Table of refractive index, birefringence and density for crystals that contain oxygen

For 7 crystals that contain oxygen, the table shows the refractive index, birefringence and density. These were obtained from PBEsol calculations in VASP.

| crystal | long-wavelength refractive index | birefringence, extraordinary less ordinary index | density (g/cm³) |
|---|---|---|---|
| CO2 (P4_12_12) | 1.8 | 0.01 | 3.219 |
| MgSc2O4 (R3m) | 2.0 | -0.07 | 3.499 |
| CaZrMoO6 (P312) | 2.2 | -0.42 | 4.492 |
| CaSb2O6 (P-31m) | 1.9 | -0.19 | 5.215 |
| LuNbO4 (I4_1/amd) | 2.0 | 0.16 | 6.728 |
| Cs2NbSbO6 (Fm-3m) | 2.4 | 0.00 | 6.933 |
| HfTiCd2O6 (R3) | 2.4 | -0.08 | 7.649 |

Of all crystals in the table, HfTiCd2O6 has the highest density, at 7.649 g/cm³. The lowest density belongs to CO2, at 3.219 g/cm³. Crystals with a higher density mostly have a higher refractive index as well. There are exceptions. CaSb2O6 does not fit the pattern when set beside MgSc2O4. Its density is higher (5.215 g/cm³ against 3.499 g/cm³). Its refractive index is lower (1.9 against 2.0).